For 8 crystals of space group Cm we calculated the band gap and mean nearest-neighbour distance with r2SCAN in the unnamed code, and the table collects the results. The mean atomic mass is just the formula's atomic masses averaged, so it is not an output of the calculations.

```
crystal,band gap (eV),mean nearest-neighbour distance (Å),mean atomic mass (u)
Si10SnC,0.00,2.23,34.3
Al2GaSb2P,1.05,2.47,66.4
Cd6TeSe2S3,0.95,2.60,88.0
Hf6CoNi3Si6,0.00,2.44,92.2
Nb3Co6AgW3,0.00,2.46,99.4
In7Sb4As3,0.00,2.71,108.3
GaIn7Sb7N,0.00,2.62,108.7
InAgHg2Se4,0.00,2.62,117.5
```

If you scan the mean nearest-neighbour distance column, the top value belongs to In7Sb4As3 with 2.71 Å and the bottom value to Si10SnC with 2.23 Å. Roughly speaking, the crystals that have the higher mean atomic mass are also the ones with the larger mean nearest-neighbour distance, though there are exceptions. Not every pair fits. For Hf6CoNi3Si6 the mean atomic mass is 92.2 u and for Al2GaSb2P it is 66.4 u, so Hf6CoNi3Si6 is ahead there. Its mean nearest-neighbour distance, however, is smaller: 2.44 Å for Hf6CoNi3Si6, 2.47 Å for Al2GaSb2P.